**Formation energy and lattice parameter a of crystals of space group I4_1/a that contain oxygen**

VASP calculations at the PBE+U level gave the formation energy and lattice parameter a of the 6 crystals of space group I4_1/a that contain oxygen listed here.

```
crystal	formation energy (eV/atom)	a (Å)
Ho2Cr2O7	-2.98	7.09
Dy2Cr2O7	-2.97	7.11
V2ZnO4	-2.36	6.09
V2CdO4	-2.24	6.31
V2HgO4	-1.98	6.37
ZnNi2O4	-1.24	5.94
```

As a rule, a larger lattice parameter a goes with a lower formation energy in this table. One exception: V2HgO4 has a larger lattice parameter a than V2ZnO4 (6.37 Å against 6.09 Å), while its formation energy is higher (-1.98 eV/atom against -2.36 eV/atom).

Series with one element replaced down its group: V2ZnO4 6.09 Å, V2CdO4 6.31 Å, V2HgO4 6.37 Å. Each step raises the lattice parameter a. Averaged over the 3 crystals that contain vanadium, the lattice parameter a is 6.26 Å. The remaining crystals average 6.71 Å. The lattice parameter a ranges from 5.94 Å for ZnNi2O4 to 7.11 Å for Dy2Cr2O7.